This table holds calculated values of the density and mean nearest-neighbour distance for 13 crystals of space group Pmmn. The calculations were done in VASP at the r2SCAN level. Unlike the other columns, the mean atomic mass needs no calculation of the crystal. The formula fixes it.

```
crystal    density (g/cm³)  mean atomic mass (u)  mean nearest-neighbour distance (Å)
V2O5                 3.437                 25.98                               1.6969
Ti3Cu2Ag             6.952                 63.09                               2.6155
Li2Al3Ag3            5.479                 52.30                               2.7255
Au3Bi               15.799                199.97                               2.8885
TaNi3               12.332                 89.26                               2.5050
Li6BiSb              4.282                 46.55                               2.8346
Cd2SeS               6.430                 83.96                               2.7449
TiTaSiGe             8.719                 82.38                               2.5682
Cu3Ge                8.827                 65.82                               2.5687
Al4CuIr              6.162                 60.62                               2.5058
RuB2                 7.564                 40.90                               1.9335
CaCu2O3              4.866                 35.86                               1.9332
Li5AlO4              2.282                 12.57                               1.8418
```

There is a general tendency for the mean atomic mass to be higher in crystals whose density is higher. Compare RuB2 with Al4CuIr. Although the density of RuB2 (7.564 g/cm³) is higher than that of Al4CuIr (6.162 g/cm³), the mean atomic mass of RuB2 (40.90 u) is lower than that of Al4CuIr (60.62 u). Why is Al4CuIr less dense than RuB2 when its atoms are heavier? Density is the mean atomic mass over the volume per atom, and the volume per atom of Al4CuIr is 16.334 Å³, against 8.978 Å³ for RuB2. The larger volume fully accounts for the lower density. The mean density is 3.528 g/cm³ among the 3 crystals that contain oxygen and 8.255 g/cm³ among the rest. Au3Bi has the highest density of the table, 15.799 g/cm³. At the other end is Li5AlO4, with 2.282 g/cm³.